### Table of net spin moment per atom, surface energy, work function and density of states near the Fermi level for films with (11-20) faces

Calculations with PBE, carried out in Quantum ESPRESSO 7.5, gave the net spin moment per atom, surface energy, work function and density of states near the Fermi level of 8 films with (11-20) faces shown in the table.

```
crystal,crystal structure,film,net moment per atom (μB),surface energy (J/m²),work function (eV),DOS within 0.2 eV of the Fermi level (states/eV per atom)
CoNiRu(11-20),P3m1,6.5 Å,0.85,2.4,4.49,1.48
CoRh(11-20),R-3m,4.0 Å,1.40,2.2,4.35,1.63
FeCo(11-20),WC type,5.0 Å,2.27,2.1,4.19,1.06
CoPt(11-20),R-3m,8.1 Å,1.18,2.0,4.85,1.29
CoPd(11-20),R-3m,6.7 Å,1.14,1.7,4.51,1.36
FePd(11-20),R-3m,4.1 Å,1.72,1.7,4.51,1.04
VMnBi2(11-20),P-3m1,6.3 Å,1.46,0.8,4.25,0.88
MnCuSe2(11-20),R-3m,3.7 Å,1.00,0.2,5.27,0.34
```

When the crystals were compared pairwise, the one with the higher surface energy usually also had the higher density of states near the Fermi level. An exception was FeCo(11-20), whose surface energy of 2.1 J/m² exceeded the 1.7 J/m² of CoPd(11-20), while its density of states near the Fermi level of 1.06 states/eV per atom was lower than the 1.36 states/eV per atom of CoPd(11-20). A mean density of states near the Fermi level of 1.36 states/eV per atom was found for the 5 crystals that contain cobalt, against 0.75 states/eV per atom for the others.